The following table gathers calculated Fermi velocity and density of states near the Fermi level for 12 crystals that contain silver. The calculations were performed in CP2K 2026.2 at the PBE level. Structural relaxation had been carried out in advance with PBEsol. The mean atomic mass requires no calculation, being determined by the composition.

| crystal | structure | mean Fermi velocity (×10⁵ m/s) | DOS within 0.2 eV of the Fermi level (states/eV per atom) | mean atomic mass (u) |
|---|---|---|---|---|
| Ni2AgAu | Pmm2 | 2.4 | 1.16 | 105.56 |
| MnAgPtSn | F-43m | 6.5 | 0.36 | 119.15 |
| NiAg | I4_1/amd | 2.2 | 1.20 | 83.28 |
| InCuAg2 | P3m1 | 10.7 | 0.27 | 98.53 |
| MgZnAgGe | F-43m | 9.9 | 0.45 | 67.55 |
| MnAgPtPb | F-43m | 6.3 | 0.40 | 141.27 |
| CdAg | WC type | 12.5 | 0.31 | 110.14 |
| MgAgHgSn | F-43m | 10.7 | 0.48 | 112.87 |
| Ag2AuSn | Heusler | 11.3 | 0.27 | 132.85 |
| MgAg3 | Cu3Au type | 12.4 | 0.28 | 86.98 |
| MnAgPtGe | F-43m | 6.2 | 0.33 | 107.63 |
| NiCu2Ag | R-3m | 5.3 | 0.55 | 73.41 |

In most cases, the crystal with the higher Fermi velocity of a given pair is the one with the lower density of states near the Fermi level. The tendency does not hold for MgAgHgSn and MnAgPtGe. Although the Fermi velocity of MgAgHgSn is higher (10.7 ×10⁵ m/s as against 6.2 ×10⁵ m/s), its density of states near the Fermi level of 0.48 states/eV per atom is higher than the 0.33 states/eV per atom of MnAgPtGe.

Likewise, CdAg has a higher Fermi velocity than InCuAg2 (12.5 ×10⁵ m/s and 10.7 ×10⁵ m/s respectively), but the density of states near the Fermi level of CdAg, at 0.31 states/eV per atom, is higher than that of InCuAg2, at 0.27 states/eV per atom. For the other crystals the mean Fermi velocity is 9.6 ×10⁵ m/s, while for the 3 that contain nickel it is 3.3 ×10⁵ m/s.